For 15 point defects in crystals that contain indium, the distance to the site's neighbours and change in volume per atom given here come from MACE-MPA-0+D3(BJ) calculations run in MACE.

```
crystal      crystal structure                                                             defect  mean distance to neighbours (Å)  change in volume (%)
YGa4InN6                  P3m1                                          O-doped, cell of 36 atoms                             2.15                   0.8
Ga3InSe3S                 P3m1                                         Zn-doped, cell of 32 atoms                             2.52                   0.7
Ga6In2Se5S3               P3m1                                                           16.7% Cd                             2.61                   0.6
Al5InN6                   P3m1                                                            5.56% C                             1.93                   0.5
GaIn3Te4                  P3m1                                         Cd-doped, cell of 32 atoms                             2.82                   0.1
Sc2InN3                  P-3m1                                          O-doped, cell of 24 atoms                             2.33                   0.0
Al2In3As5                  R3m                                         Hg-doped, cell of 40 atoms                             2.61                  −0.1
InSb               zinc blende                                         Cd-doped, cell of 32 atoms                             2.81                  −0.2
AlGa4InSb6                P3m1                                         Zn-doped, cell of 36 atoms                             2.63                  −0.2
Zn2In2CdO6                 R3m                                                             25% Ga                             1.97                  −0.5
InTe                  P6_3/mmc                                         As-doped, cell of 32 atoms                             2.63                  −0.6
Ga2InAsP2                I-4m2                                          S-doped, cell of 30 atoms                             2.47                  −0.7
LiIn2CuSe4                 I-4                                                           12.5% Ti                             2.44                  −1.0
Al3GaIn2N6                P31m                                         Zn-doped, cell of 36 atoms                             2.04                  −1.3
InP                      I-4m2  Zn-doped, +2% biaxial strain in the (001) plane, cell of 32 atoms                             2.43                  −1.3
```

In this set, distances to the site's neighbours and changes in volume per atom vary without any clear connection. The mean distance to the site's neighbours is 2.11 Å for the 4 crystals that contain nitrogen and 2.54 Å for all others.

A close distance to the site's neighbours, 2.61 Å against 2.63 Å, does not give Ga6In2Se5S3 with 16.7% Cd and As-doped InTe a close change in volume per atom, which is 0.6 % against −0.6 %. The distances to the site's neighbours span 1.93 Å (Al5InN6 with 5.56% C) to 2.82 Å (Cd-doped GaIn3Te4).